## A table of minimum optical phonon frequency and Fermi velocity for crystals that contain copper

The 7 crystals that contain copper in the table were treated with PBEsol in GPAW 26.7.0, and their minimum optical phonon frequency and Fermi velocity are given as calculated.

| crystal | structure | min. optical phonon at Γ (cm⁻¹) | mean Fermi velocity (×10⁵ m/s) |
|---|---|---|---|
| AlCuAg | Pmmm | −70.06 | 9.1 |
| Sc2CuSn | F-43m | 53.28 | 1.5 |
| ZnCuS2 | P3m1 | 70.42 | 4.0 |
| ZnCu2Hg | Pmmm | 83.42 | 11.9 |
| CuPdSb2 | P-3m1 | 93.82 | 7.7 |
| CdCuSb | half-Heusler | 109.18 | 8.7 |
| Ti2CuAu | P4mm | 139.32 | 3.9 |

Knowing the Fermi velocity of a crystal in this set says little about its minimum optical phonon frequency. No crystal in the table exceeds Ti2CuAu in minimum optical phonon frequency, at 139.32 cm⁻¹, and none falls below AlCuAg, at −70.06 cm⁻¹.

Imaginary phonon frequencies are given in the table as negative values. Each one indicates an instability of the structure in its present form.